The following table holds calculated bulk modulus, volume per atom and density for 10 crystals that contain bismuth. The unnamed code was used with PBE for all of them.

| crystal | bulk modulus (GPa) | volume per atom (Å³) | density (g/cm³) |
|---|---|---|---|
| Nb6BiSb (Pm-3) | 164.96 | 19.0 | 9.7 |
| ScAlGaBiO6 (R3) | 143.65 | 11.3 | 6.6 |
| V2MnCoBi2 (R3m) | 131.91 | 17.7 | 9.9 |
| TaNb2Bi3 (Cm) | 110.76 | 23.3 | 11.8 |
| AgBiO2 (R-3m) | 87.13 | 19.0 | 7.6 |
| YBi (rock salt) | 54.43 | 31.7 | 7.8 |
| V3Bi3N8 (Pm) | 43.95 | 16.8 | 6.3 |
| Na2LiBi3S6 (C2/m) | 40.68 | 23.6 | 5.1 |
| Li2BiAsF12 (P-1) | 12.77 | 14.2 | 3.8 |
| Rb6BiAs (P4/mmm) | 9.72 | 44.0 | 3.8 |

As a rule, a higher bulk modulus goes with a higher density in this table. Not every pair follows the trend. For Nb6BiSb, the bulk modulus is 164.96 GPa and the density is 9.7 g/cm³. For TaNb2Bi3, they are 110.76 GPa and 11.8 g/cm³. So Nb6BiSb has the higher bulk modulus but the lower density.